The following table holds calculated values. It gives the distance to the site's neighbours and substitution energy for 13 bismuth-doped crystals. The calculations used PBE in the unnamed plane-wave code.

| crystal | crystal structure | defect | mean distance to neighbours (Å) | substitution energy (eV) |
|---|---|---|---|---|
| Ge2Sb2Te5 | Cm | Bi-doped, cell of 36 atoms | 3.16 | -0.191 |
| SiGe4Sn3 | Cm | Bi-doped, cell of 32 atoms | 2.83 | 0.527 |
| Si5Ge3Sn6 | Cm | Bi-doped, cell of 28 atoms | 2.92 | 0.539 |
| SnPb2Se3 | P-3m1 | Bi-doped, cell of 24 atoms | 3.02 | 0.581 |
| SiGe6 | R-3m | Bi-doped, cell of 42 atoms | 2.73 | 1.203 |
| MnCdTe2 | Cmmm | Bi-doped, cell of 32 atoms | 3.03 | 1.281 |
| Si7Sn | P-43m | Bi-doped, cell of 32 atoms | 2.71 | 1.387 |
| AlGaCu2Se4 | I-4 | Bi-doped, cell of 32 atoms | 2.66 | 2.180 |
| GaSe | – | Bi-doped, sheet, cell of 36 atoms | 2.79 | 2.338 |
| Cd2SeS | Pm | Bi-doped, cell of 32 atoms | 2.85 | 2.513 |
| TaW3Si8 | I4/mmm | Bi-doped, cell of 24 atoms | 2.78 | 3.811 |
| ZrHf2CN2 | P3m1 | Bi-doped, cell of 24 atoms | 2.46 | 6.768 |
| Ta3CN2 | Amm2 | Bi-doped, cell of 36 atoms | 2.41 | 7.960 |

No crystal in the table has a substitution energy above that of Bi-doped Ta3CN2, which is 7.960 eV. None has a substitution energy below that of Bi-doped Ge2Sb2Te5, which is -0.191 eV. Crystals with a larger distance to the site's neighbours mostly have a lower substitution energy.

Bi-doped MnCdTe2 and Bi-doped SiGe4Sn3 go against this tendency. The distance to the site's neighbours of Bi-doped MnCdTe2 is larger, at 3.03 Å against 2.83 Å. Yet its substitution energy is higher, at 1.281 eV against 0.527 eV. Consider the 4 crystals that contain germanium. Their substitution energy has a mean of 0.520 eV. The other crystals have a mean substitution energy of 3.202 eV. These defects are uncharged. Their energies refer to atoms exchanged with the pure elements.